Crystals of the Cu3Au type: volume per atom and density

For 7 crystals of the Cu3Au type we calculated the volume per atom and density with PBEsol, using GPAW. The results are collected in the table below.

| crystal | volume per atom (Å³) | density (g/cm³) |
|---|---|---|
| SrPb3 | 30.1 | 9.786 |
| ZnAg3 | 16.0 | 10.101 |
| HfAg3 | 18.1 | 11.545 |
| Sc3Sn | 21.9 | 4.807 |
| TaFe3 | 12.1 | 11.995 |
| Zr3Cu | 19.1 | 7.318 |
| CuPd3 | 13.9 | 11.446 |

Of the crystals considered, SrPb3 has the largest volume per atom, at 30.1 Å³, whereas TaFe3, at 12.1 Å³, has the smallest. In general, the density tends to be lower where the volume per atom is larger.

The comparison of SrPb3 with Sc3Sn runs counter to this trend. Although SrPb3 has the larger volume per atom of the two (30.1 Å³ against 21.9 Å³), its density is higher (9.786 g/cm³ against 4.807 g/cm³). Its larger volume per atom notwithstanding, SrPb3 is denser than Sc3Sn. This follows from the heavier average atom in SrPb3: 177 u, against 63 u.